The following 10 point defects in crystals that contain tantalum are listed with their distance to the site's neighbours and gap between filled and empty levels, as calculated with r2SCAN in the unnamed program.

| crystal | crystal structure | defect | mean distance to neighbours (Å) | gap between filled and empty levels (eV) |
|---|---|---|---|---|
| YTaO4 | P2/c | Ru-doped, cell of 24 atoms | 1.978 | 1.229 |
| TaAlO4 | Pbcn | Nb-doped, cell of 48 atoms | 2.005 | 3.637 |
| MgTaNbO6 | P-42_1m | W-doped, cell of 36 atoms | 1.944 | 0.080 |
| Ta2NbN3 | R32 | Hf-doped, cell of 24 atoms | 2.260 | 0.000 |
| K3TaO8 | I-42m | Ti-doped, cell of 48 atoms | 1.994 | 0.116 |
| Ta2O5 | Pmmn | 2.5% Ge | 2.386 | 0.815 |
| LaTaO4 | Cmc2_1 | 12.5% Se | 2.723 | 2.270 |
| Sr2TaAlO6 | Fm-3m | 16.7% S | 2.541 | 3.996 |
| TaRuSb | half-Heusler | Mn-doped, cell of 24 atoms | 2.613 | 0.000 |
| ScTaPb2O6 | Amm2 | Sb-doped, cell of 30 atoms | 2.018 | 0.000 |

Knowing the gap between filled and empty levels of a crystal in this table says little about its distance to the site's neighbours. The largest distance to the site's neighbours in the table belongs to LaTaO4 with 12.5% Se (2.723 Å), the smallest to W-doped MgTaNbO6 (1.944 Å).